## Calculated mean nearest-neighbour distance, maximum zone-centre phonon frequency without LO shift and minimum optical phonon frequency of crystals of four elements

This table covers 15 crystals of four elements. Their mean nearest-neighbour distance, maximum zone-centre phonon frequency without LO shift and minimum optical phonon frequency were calculated with SevenNet-0 using SevenNet. Mean atomic masses in the table come directly from the formulas, not from the calculations.

```
crystal	structure	mean nearest-neighbour distance (Å)	max. phonon at Γ, no LO shift (cm⁻¹)	min. optical phonon at Γ (cm⁻¹)	mean atomic mass (u)
In2SiGeO7	Pm	1.77	954	-36.5	40.2
TaAlSn2O6	Fm-3m	2.11	869	-152.4	54.1
Si5Ge3PbC3	Cm	2.07	768	41.2	50.1
KYHf2O6	Amm2	2.15	761	-54.6	58.1
Sr2HfCrO6	Fm-3m	2.13	751	-108.6	50.2
Sr2ZrRuO6	I4/m	2.15	748	-65.0	46.4
Zr2CuSbO6	P4/mmm	2.22	735	-271.4	46.4
YGa6InN8	C2/m	2.09	634	-230.0	45.9
La2VCrO6	P4/mmm	2.12	621	-86.2	47.7
Ba3Ti2RuO9	P4/mmm	2.18	585	-209.5	50.2
MgZn2GeO4	P-42m	2.04	473	32.9	36.5
ZrTiW2Si4	Pmm2	2.59	435	49.2	77.4
YAlPt2P	P4/nmm	2.62	310	-30.2	107.4
Zn5CdSe3S3	Cm	2.41	274	53.9	64.4
Sc4Al2CuIr	R-3m	2.83	265	24.6	61.2
```

In most cases, a crystal whose mean nearest-neighbour distance is larger has a lower maximum zone-centre phonon frequency without LO shift. KYHf2O6 runs against this tendency: its mean nearest-neighbour distance of 2.15 Å is larger than that of MgZn2GeO4 (2.04 Å), yet its maximum zone-centre phonon frequency without LO shift, 761 cm⁻¹, is higher than the 473 cm⁻¹ of MgZn2GeO4. Close in mean nearest-neighbour distance at 2.07 Å and 2.04 Å, Si5Ge3PbC3 and MgZn2GeO4 stand well apart in maximum zone-centre phonon frequency without LO shift, at 768 cm⁻¹ and 473 cm⁻¹.

Where a phonon frequency in the table is negative, it should be read as imaginary. The structure in that case is not stable in this form.